## A survey of formation energy and density in crystals of space group P6_3/mmc

All entries in the table below, the formation energy and density of 12 crystals of space group P6_3/mmc, are results of calculations with MACE-MPA-0 performed in MACE 0.3.16.

| crystal | formation energy (eV/atom) | density (g/cm³) |
|---|---|---|
| CaMg2 | -0.1154 | 1.7 |
| YGaO3 | -2.8686 | 5.4 |
| Ti3Ga | -0.3293 | 5.4 |
| NaBiO2 | -1.2903 | 5.7 |
| MgZn3 | -0.0665 | 5.7 |
| Zr2InC | -0.7436 | 7.0 |
| Mn3Si | -0.2954 | 7.3 |
| PdSb | -0.2086 | 7.6 |
| ZrMn2 | -0.2320 | 7.7 |
| Al2W | 0.3707 | 7.7 |
| Nb2AsC | -0.6463 | 7.7 |
| VCoGe | -0.2957 | 8.2 |

The density spans a range from 1.7 g/cm³ for CaMg2 to 8.2 g/cm³ for VCoGe. In this table, the density and the formation energy show no clear relation to each other.